# Crystals that contain nitrogen: mean nearest-neighbour distance, density of states near the Fermi level and Fermi velocity

The 20 crystals that contain nitrogen in the following table were each treated with WC in Quantum ESPRESSO 7.5, and the table shows the calculated mean nearest-neighbour distance, density of states near the Fermi level and Fermi velocity.

| crystal | mean nearest-neighbour distance (Å) | DOS within 0.2 eV of the Fermi level (states/eV per atom) | mean Fermi velocity (×10⁵ m/s) |
|---|---|---|---|
| FeN (rock salt) | 1.9938 | 1.227 | 2.75 |
| B2SbN (P-4m2) | 1.8656 | 0.354 | 6.45 |
| GaSbN2 (P-4m2) | 2.0524 | 0.383 | 4.16 |
| B2SbN (R3m) | 1.7745 | 0.199 | 4.59 |
| HfTiCN (P4/mmm) | 2.2036 | 0.283 | 6.88 |
| ZrN (rock salt) | 2.2805 | 0.332 | 10.22 |
| HfN (rock salt) | 2.2533 | 0.305 | 10.85 |
| TiAlN2 (P-4m2) | 1.9325 | 0.556 | 3.11 |
| MoN (WC type) | 2.1709 | 0.534 | 6.38 |
| AlGaSbN (P3m1) | 2.1115 | 0.232 | 8.89 |
| RuMoN2 (R-3m) | 2.1321 | 0.685 | 4.66 |
| NbN (wurtzite) | 1.9735 | 0.293 | 3.26 |
| ZrWN (P3m1) | 2.1603 | 0.318 | 6.23 |
| TaVCN (P-6m2) | 2.0601 | 0.482 | 4.69 |
| WN (wurtzite) | 1.9938 | 0.685 | 3.95 |
| ZrNbCN (P4/mmm) | 2.2422 | 0.359 | 7.86 |
| NbCrN2 (Pmm2) | 2.1020 | 0.457 | 2.70 |
| VMoN2 (P-3m1) | 2.0828 | 0.469 | 4.97 |
| VN (rock salt) | 2.0414 | 0.816 | 4.59 |
| RuN (zinc blende) | 1.9526 | 0.615 | 4.53 |

HfN has the highest Fermi velocity in the table, at 10.85 ×10⁵ m/s, whereas the lowest Fermi velocity belongs to NbCrN2, at 2.70 ×10⁵ m/s. If the crystals are compared in pairs, the one with the larger mean nearest-neighbour distance usually also has the higher Fermi velocity. NbCrN2 and B2SbN (P-4m2) go against this tendency. The mean nearest-neighbour distance is larger for NbCrN2 (2.1020 Å) than for B2SbN (P-4m2) (1.8656 Å), whereas the Fermi velocity of NbCrN2, 2.70 ×10⁵ m/s, is lower than that of B2SbN (P-4m2), 6.45 ×10⁵ m/s. FeN and B2SbN (R3m) also go against the trend. The mean nearest-neighbour distance of FeN is larger than that of B2SbN (R3m) (1.9938 Å and 1.7745 Å respectively), but the Fermi velocity of FeN, at 2.75 ×10⁵ m/s, is lower than the 4.59 ×10⁵ m/s found for B2SbN (R3m). AlGaSbN and NbCrN2 have nearly the same mean nearest-neighbour distance (2.1115 Å and 2.1020 Å), but clearly different values of Fermi velocity: 8.89 ×10⁵ m/s and 2.70 ×10⁵ m/s.